### Volume per atom and density results for crystals that contain hafnium

The table below lists the volume per atom and density of 10 crystals that contain hafnium, calculated with PBE+D4 in VASP 6.6.1. Unlike the other columns, the mean atomic mass came directly from the composition.

| crystal | structure | volume per atom (Å³) | mean atomic mass (u) | density (g/cm³) |
|---|---|---|---|---|
| HfIn4SiO6 | C2 | 15.16 | 63.5 | 7.0 |
| HfB2 | P6/mmm | 9.71 | 66.7 | 11.4 |
| HfO2 | fluorite | 10.72 | 70.2 | 10.9 |
| HfO2 | P4_2/nmc | 11.03 | 70.2 | 10.6 |
| HfS2 | CdI2 type | 22.05 | 80.9 | 6.1 |
| Hf2Pd2Se2Br2O3 | P6mm | 20.72 | 85.1 | 6.8 |
| Hf2Pd2Se2Br2O3 | P1 | 19.75 | 85.1 | 7.2 |
| HfB | rock salt | 13.85 | 94.7 | 11.3 |
| HfC | rock salt | 12.36 | 95.3 | 12.8 |
| HfN | rock salt | 11.46 | 96.2 | 13.9 |

A larger volume per atom mostly went together with a lower density. HfC and HfO2 (fluorite) went against this trend. HfC had the larger volume per atom of the two (12.36 Å³ against 10.72 Å³), yet its density was higher: 12.8 g/cm³ against 10.9 g/cm³. HfC was the denser of the two even though its volume per atom was larger. Its atoms were heavier on average, 95.3 u against 70.2 u for HfO2 (fluorite), and since density is mean atomic mass over volume per atom, this accounted for the difference. The tendency also failed for HfB compared with HfO2 (P4_2/nmc). The volume per atom was larger for HfB, at 13.85 Å³ against 11.03 Å³ for HfO2 (P4_2/nmc), and yet the density of HfB, at 11.3 g/cm³, was higher than the 10.6 g/cm³ of HfO2 (P4_2/nmc). Although HfB had more volume per atom than HfO2 (P4_2/nmc), it was denser. The mean atomic mass explained this: 94.7 u for HfB and 70.2 u for HfO2 (P4_2/nmc). As density is mean atomic mass over volume per atom, the mass difference was the reason. The volume per atom ranged from 9.71 Å³ for HfB2 to 22.05 Å³ for HfS2.